Computed density of states near the Fermi level and substitution energy for a set of tungsten-doped crystals

This table reports calculated density of states near the Fermi level and substitution energy for 9 tungsten-doped crystals. All values come from r2SCAN calculations performed in VASP 6.6.1.

```
crystal,crystal structure,defect,DOS within 0.4 eV of the Fermi level (states/eV per atom),substitution energy (eV)
TiC,rock salt,"W-doped, cell of 32 atoms",0.18,1.154
ScB2,P6/mmm,"W-doped, cell of 24 atoms",0.21,0.433
Ta4NbC5,C2/m,"W-doped, cell of 30 atoms",0.31,1.882
MoB,Cmcm,"W-doped, cell of 28 atoms",0.41,0.253
TaNbMo2P4,Amm2,"W-doped, cell of 24 atoms",0.41,0.429
Au,fcc,"W-doped, cell of 27 atoms",0.46,2.772
Ti5Si3,P6_3/mcm,"W-doped, cell of 32 atoms",0.65,0.593
Sc2C,CdI2 type,"W-doped, cell of 27 atoms",0.79,1.213
VRu,CsCl type,"W-doped, cell of 32 atoms",1.28,1.152
```

No consistent tendency in the substitution energy can be read from the density of states near the Fermi level for this set of crystals. The substitution energy ranges from 0.253 eV for W-doped MoB to 2.772 eV for W-doped Au. All defects are taken as neutral. Their energies are given for atoms exchanged with the pure elements.